Results for point defects in crystals that contain carbon: change in volume per atom and distance to the site's neighbours

We calculated change in volume per atom and distance to the site's neighbours for 7 point defects in crystals that contain carbon. The method was rSCAN and the program was GPAW. The results are collected in the table below.

```
crystal    crystal structure                                          defect  change in volume (%)  mean distance to neighbours (Å)
SiC                     P3m1                                           20% N                -1.433                           1.8707
TiNbC2                  R-3m                      Ta-doped, cell of 28 atoms                -0.026                           2.2054
Si2GeSnC2              I-4m2                      Bi-doped, cell of 30 atoms                 1.442                           2.2792
Nb2AlC              P6_3/mmc                                          25% Sn                 2.368                           3.0625
SnC              zinc blende                                           25% B                 3.857                           2.2240
Si3GeC2               Cmc2_1                      As-doped, cell of 24 atoms                 6.231                           2.3230
NbC                   I4/mmm  25% S, +1.6% biaxial strain in the (001) plane                12.341                           2.4853
```

The distance to the site's neighbours is largest for Nb2AlC with 25% Sn (3.0625 Å) and smallest for SiC with 20% N (1.8707 Å). Sorting the rows by change in volume per atom reveals a pattern. Crystals whose change in volume per atom is larger tend to have a distance to the site's neighbours that is larger, though not in every case. Not every pair fits. Compare As-doped Si3GeC2 (change in volume per atom 6.231 %, distance to the site's neighbours 2.3230 Å) with Nb2AlC with 25% Sn (change in volume per atom 2.368 %, distance to the site's neighbours 3.0625 Å). The change in volume per atom is larger for As-doped Si3GeC2, and yet the distance to the site's neighbours is smaller. Averaged over the 3 crystals that contain niobium, the distance to the site's neighbours is 2.5844 Å. Averaged over all other crystals, it is 2.1742 Å.